Below are calculated band gap and effective hole mass for 14 crystals that contain bromine. Method: PBEsol, program: FLEUR MaX-R8.1. Structures: relaxed earlier with PBE, then used as they were.

| crystal | band gap (eV) | hole mass (mₑ) |
|---|---|---|
| Cs2Li2Br3Cl (P4mm) | 3.96 | 0.9 |
| LiBr (rock salt) | 4.74 | 1.1 |
| RbGeIBr2 (P4/mmm) | 0.39 | 0.1 |
| Sr2Bi2BrClO4 (Amm2) | 3.18 | 2.6 |
| LiAgBrCl (P4/mmm) | 0.91 | 0.6 |
| CsPbBr2Cl (P4/mmm) | 1.71 | 0.2 |
| Tl3I2Br (P-6m2) | 1.90 | 0.4 |
| Tl3BrCl2 (P-6m2) | 2.08 | 0.4 |
| In2BrCl (P4/mmm) | 1.02 | 0.3 |
| RbBr (rock salt) | 4.06 | 1.5 |
| Li4Br3Cl (Pm-3m) | 5.01 | 1.1 |
| MgPb2Br6 (P-3m1) | 2.59 | 1.6 |
| Li2BrCl (P4/mmm) | 5.29 | 1.2 |
| NaBr (CsCl type) | 2.80 | 1.0 |

The largest effective hole mass belongs to Sr2Bi2BrClO4 (2.6 mₑ), the smallest to RbGeIBr2 (0.1 mₑ). Effective hole mass and band gap tend to move together here. The crystals with a larger effective hole mass mostly show a larger band gap. Sr2Bi2BrClO4 and Li4Br3Cl go against this. Sr2Bi2BrClO4 has the larger effective hole mass of the two (2.6 mₑ against 1.1 mₑ), yet its band gap is smaller: 3.18 eV against 5.01 eV.